Computed effective hole mass, band gap and effective electron mass for crystals that contain germanium

For 8 crystals that contain germanium, the effective hole mass, band gap and effective electron mass given in the table were obtained from rSCAN calculations performed with GPAW 26.7.0. Structural relaxation preceded these calculations and was done with r2SCAN. The mean atomic mass is not a calculated result but follows directly from the chemical formula.

| crystal | structure | hole mass (mₑ) | band gap (eV) | mean atomic mass (u) | electron mass (mₑ) |
|---|---|---|---|---|---|
| CsGeI3 | R3m | 0.173 | 1.129 | 117.25 | 0.26 |
| CsKGe2I6 | R3m | 0.194 | 1.180 | 107.87 | 0.33 |
| KGeI3 | R3m | 0.225 | 1.271 | 98.49 | 0.41 |
| ZnCuAgGeS4 | I-4 | 0.371 | 0.703 | 54.71 | 0.16 |
| Al2GeSe | I-42d | 0.528 | 1.528 | 51.39 | 0.34 |
| NaAgGeS3 | P2_1 | 1.258 | 1.821 | 49.95 | 0.31 |
| Hf3Ge3N8 | P-6 | 1.367 | 2.039 | 61.82 | 0.33 |
| Si2GeSnO8 | Imm2 | 1.371 | 3.426 | 31.29 | 0.33 |

A larger band gap is mostly found in crystals whose effective hole mass is also larger. This trend does not hold for every pair, however. Of ZnCuAgGeS4 and CsKGe2I6, ZnCuAgGeS4 has the larger effective hole mass (0.371 mₑ against 0.194 mₑ), yet its band gap (0.703 eV) is smaller than that of CsKGe2I6 (1.180 eV).

The effective hole mass ranges from 0.173 mₑ for CsGeI3 to 1.371 mₑ for Si2GeSnO8. While the effective hole mass hardly differs between Hf3Ge3N8 (1.367 mₑ) and Si2GeSnO8 (1.371 mₑ), the band gap does, being 2.039 eV for the former and 3.426 eV for the latter.